Computed values of minimum direct gaps for crystals that contain silicon

The table below lists the minimum direct gaps of 9 crystals that contain silicon, calculated with WC in FLEUR. Structural relaxation was carried out separately, with r2SCAN, before the present calculations. The mean atomic mass is not a product of the calculations. It is fixed by the chemical formula.

```
crystal    structure  minimum direct gap (eV)  mean atomic mass (u)
Ca2SiO4       I4/mmm                    5.052                    25
SiGe2SnO8        P-1                    1.866                    35
SiGe           P-6m2                    0.455                    50
Ag4SiGeS6         P1                    0.789                    60
CdSiAs2        I-42d                    0.504                    73
Si5Ge          P-3m1                    1.007                    36
SiGe            Pmma                    0.489                    50
Si2C3          I-4m2                    1.527                    18
Si3As4         P-43m                    0.545                    55
```

On the whole, the minimum direct gap is smaller where the mean atomic mass is higher, though the tendency is not strict. Comparing Ag4SiGeS6 with SiGe (P-6m2) gives a counterexample. The mean atomic mass is higher for Ag4SiGeS6 (60 u against 50 u), while the minimum direct gap is larger (0.789 eV against 0.455 eV). Of the crystals in the table, Ca2SiO4 has the largest minimum direct gap (5.052 eV) and SiGe (P-6m2) the smallest (0.455 eV).